# The ionisation energy and electron affinity of films that contain oxygen

The table below lists the ionisation energy and electron affinity of 10 films that contain oxygen, all calculated at the PBEsol level with SIESTA. The crystal structures had previously been relaxed with r2SCAN.

| crystal | crystal structure | film | ionisation energy (eV) | electron affinity (eV) |
|---|---|---|---|---|
| Sr2PdO3(010) | Immm | 7.9 Å | 3.0 | 2.99 |
| Sc2O3(0001) | R-3c | 4.8 Å | 3.8 | 0.98 |
| ScInO3(11-20) | P3m1 | 10.1 Å | 4.3 | 2.50 |
| LaLuO3(11-20) | P3m1 | 3.7 Å | 4.4 | 1.12 |
| MgZn4O5(110) | I4/mmm | 6.4 Å | 4.7 | 3.41 |
| Ba2FeBiO6(110) | Fm-3m | 5.8 Å | 4.7 | 4.02 |
| Nb2O5(010) | Pmmn | 12.8 Å | 5.7 | 4.51 |
| HfMoO5(010) | Cm | 3.8 Å | 6.5 | 4.12 |
| TaVO5(010) | P2_1/m | 3.7 Å | 6.7 | 4.85 |
| ZrO2(100) | Pca2_1 | 7.9 Å | 7.2 | 3.67 |

- The ionisation energy is highest for ZrO2(100), with 7.2 eV, and lowest for Sr2PdO3(010), with 3.0 eV.
- In most cases, the crystal with the larger electron affinity of a given pair is also the one with the higher ionisation energy.
- The tendency does not hold for Nb2O5(010) and ZrO2(100). Although the electron affinity of Nb2O5(010) is larger (4.51 eV as against 3.67 eV), its ionisation energy of 5.7 eV is lower than the 7.2 eV of ZrO2(100).
- Another case of this kind concerns Sr2PdO3(010) and LaLuO3(11-20). Although the electron affinity of Sr2PdO3(010) is larger (2.99 eV, as opposed to 1.12 eV for LaLuO3(11-20)), its ionisation energy is lower, namely 3.0 eV against 4.4 eV.